Computed elastic constant C12 and shear modulus for a set of crystals of three elements

The following table contains calculated values of elastic constant C12 and shear modulus for 10 crystals of three elements. The calculations were carried out in MACE with MACE-MPA-0.

```
crystal	C12 (GPa)	shear modulus (GPa)
NaGaSe2 (I-42d)	21.95	8.25
Mg3Se2S (I-4m2)	27.92	18.25
AlGa4As5 (R3m)	46.79	33.72
Cr3Fe3Sn2 (P-6m2)	100.50	52.66
LiNi2Sn (Heusler)	105.15	35.72
Hf6CO (P312)	107.65	62.37
CoNiPd (P3m1)	139.24	87.51
TaNbB2 (R-3m)	142.54	191.72
V2CrO6 (I-42m)	146.19	29.60
TiTaN2 (P-6)	225.15	109.80
```

In general, the elastic constant C12 tends to be higher where the shear modulus is higher. This is a tendency, not a strict rule. The trend does not hold everywhere. Compared with V2CrO6, Cr3Fe3Sn2 has a higher shear modulus (52.66 GPa against 29.60 GPa), but its elastic constant C12 is lower (100.50 GPa against 146.19 GPa). For TiTaN2, the elastic constant C12 is highest in the table, at 225.15 GPa. For NaGaSe2, it is lowest, at 21.95 GPa.